The table lists formation energy, mean nearest-neighbour distance, Poisson's ratio and elastic constant C33 for 7 crystals of space group P-3m1 that contain sulfur. All values were calculated with rVV10 in the unnamed code.

| crystal | formation energy (eV/atom) | mean nearest-neighbour distance (Å) | Poisson's ratio | C33 (GPa) |
|---|---|---|---|---|
| ZrSn3S8 | -0.80 | 2.6141 | 0.256 | 35.1 |
| NbSn3S8 | -0.61 | 2.5625 | 0.289 | 34.6 |
| Hf3NbS8 | -1.53 | 2.5358 | 0.230 | 46.9 |
| TaNb3S8 | -1.15 | 2.4986 | 0.237 | 53.2 |
| Ta3NbS8 | -1.14 | 2.4976 | 0.238 | 52.1 |
| NbPt3S8 | -0.54 | 2.4468 | 0.291 | 36.5 |
| V2Pd3S8 | -0.68 | 2.2096 | 0.312 | 23.8 |

The highest elastic constant C33 belongs to TaNb3S8 (53.2 GPa), and the lowest elastic constant C33 to V2Pd3S8 (23.8 GPa). Where the Poisson's ratio is higher, the elastic constant C33 is mostly lower. TaNb3S8 breaks the tendency. With 0.237, its Poisson's ratio is higher than the 0.230 of Hf3NbS8. Its elastic constant C33 of 53.2 GPa is higher than the 46.9 GPa of Hf3NbS8.